The following table gives calculated values of lattice parameter a, density and density of states near the Fermi level for 6 crystals with the cubic perovskite structure. The calculations were carried out in the unnamed plane-wave code at the HSE06 level.

| crystal | a (Å) | density (g/cm³) | DOS within 0.2 eV of the Fermi level (states/eV per atom) |
|---|---|---|---|
| BaScO3 | 4.1737 | 5.260 | 0.70 |
| SrVO3 | 3.8087 | 5.607 | 0.24 |
| BaNbO3 | 4.0793 | 6.806 | 0.20 |
| SrPbO3 | 4.2134 | 7.611 | 0.06 |
| SrTaO3 | 4.0241 | 8.067 | 0.19 |
| BaTaO3 | 4.0802 | 8.954 | 0.19 |

The density spans a range from 5.260 g/cm³ for BaScO3 up to 8.954 g/cm³ for BaTaO3. The density of states near the Fermi level and the density broadly move in opposite directions, so that crystals whose density of states near the Fermi level is higher usually have a lower density. Not all crystals follow the trend, as BaTaO3 and SrPbO3 show. The density of states near the Fermi level is higher for BaTaO3 (0.19 states/eV per atom versus 0.06 states/eV per atom), but the density of BaTaO3, 8.954 g/cm³, is higher than that of SrPbO3, 7.611 g/cm³.